**Effective electron mass and effective hole mass of crystals of four elements**

Collected here are 18 crystals of four elements together with their effective electron mass and effective hole mass, as calculated in GPAW with LDA. The geometries were taken from an earlier relaxation with PBEsol, a method different from the one used here. The mean atomic mass listed here follows from the formula and is not an outcome of the calculations.

<table>
<tr><th>crystal</th><th>electron mass (mₑ)</th><th>hole mass (mₑ)</th><th>mean atomic mass (u)</th></tr>
<tr><td>BaTiAl2O6 (P4/mmm)</td><td>0.882</td><td>1.69</td><td>33.52</td></tr>
<tr><td>ZrGe2SnO6 (R3m)</td><td>0.734</td><td>2.02</td><td>45.12</td></tr>
<tr><td>SiGePb2O8 (P3)</td><td>0.613</td><td>4.23</td><td>53.59</td></tr>
<tr><td>Ba3HfTi2O9 (P-3m1)</td><td>0.600</td><td>1.13</td><td>55.35</td></tr>
<tr><td>BaSrZr2O6 (Fm-3m)</td><td>0.478</td><td>1.21</td><td>50.34</td></tr>
<tr><td>MgZnGe2O4 (Pm)</td><td>0.389</td><td>4.88</td><td>37.37</td></tr>
<tr><td>Na2SnAs2S6 (P-3)</td><td>0.366</td><td>1.06</td><td>46.08</td></tr>
<tr><td>HfSiSn2O8 (Cmm2)</td><td>0.319</td><td>1.64</td><td>47.67</td></tr>
<tr><td>B3SbAsP (Cm)</td><td>0.298</td><td>0.26</td><td>43.35</td></tr>
<tr><td>Al4SbAs2P (Pmm2)</td><td>0.255</td><td>0.35</td><td>51.31</td></tr>
<tr><td>SiGeSn2O8 (Immm)</td><td>0.231</td><td>1.33</td><td>38.84</td></tr>
<tr><td>K4Ag2BiAs (Amm2)</td><td>0.222</td><td>1.45</td><td>82.00</td></tr>
<tr><td>AlGaIn2O6 (Cm)</td><td>0.219</td><td>2.52</td><td>42.23</td></tr>
<tr><td>LiAlCd2Te4 (I-42m)</td><td>0.132</td><td>0.29</td><td>96.14</td></tr>
<tr><td>MgZn3Hg2S6 (Cm)</td><td>0.125</td><td>0.34</td><td>67.83</td></tr>
<tr><td>NaAlCd2Te4 (I-42m)</td><td>0.112</td><td>0.27</td><td>98.15</td></tr>
<tr><td>AlGaAg2Se4 (I-4)</td><td>0.073</td><td>0.18</td><td>78.54</td></tr>
<tr><td>AlInCu2Te4 (I-4)</td><td>0.050</td><td>0.13</td><td>97.41</td></tr>
</table>

The effective electron mass ranges from 0.050 mₑ for AlInCu2Te4 up to 0.882 mₑ for BaTiAl2O6. On the whole, the effective electron mass is larger where the effective hole mass is larger, although the rule is not strict. One exception is AlGaIn2O6, which has a larger effective hole mass than Ba3HfTi2O9 (2.52 mₑ against 1.13 mₑ) but a smaller effective electron mass (0.219 mₑ against 0.600 mₑ). MgZnGe2O4 and BaTiAl2O6 also go against the tendency. With 4.88 mₑ for MgZnGe2O4 and 1.69 mₑ for BaTiAl2O6, MgZnGe2O4 has the larger effective hole mass, and yet its effective electron mass of 0.389 mₑ is smaller than that of BaTiAl2O6 at 0.882 mₑ. Among the crystals, 3 contain barium. Their effective electron mass averages 0.653 mₑ, while that of the others averages 0.276 mₑ.